## Point defects in crystals that contain chlorine: gap between filled and empty levels and maximum atomic spin moment

The gap between filled and empty levels and maximum atomic spin moment below are computed values. We got them with PBE+D3(BJ) in CP2K, for 6 point defects in crystals that contain chlorine. One thing to know: the crystal structures came from an earlier relaxation with PBEsol.

| crystal | crystal structure | defect | gap between filled and empty levels (eV) | max. spin moment of an atom (μB) |
|---|---|---|---|---|
| La2Br3Cl3 | Pm | 8.33% Se | 0.6 | 0.821 |
| Rb2SnCl6 | Fm-3m | Cl-on-Sn antisite, cell of 36 atoms | 0.6 | 0.406 |
| Cs2NaAlCl6 | Fm-3m | H interstitial, cell of 31 atoms | 0.8 | 0.337 |
| Sr2H2BrCl | P4mm | H vacancy, cell of 23 atoms | 0.9 | 0.290 |
| CsCl | rock salt | H interstitial, cell of 33 atoms | 2.7 | 0.911 |
| CsICl2 | R-3m | Te-doped, cell of 32 atoms | 0.0 | 0.778 |

For the maximum atomic spin moment, the two ends are the H interstitial in CsCl at 0.911 μB and the H vacancy in Sr2H2BrCl at 0.290 μB. The gap between filled and empty levels doesn't tell you much about the maximum atomic spin moment here. They aren't related in any clear way.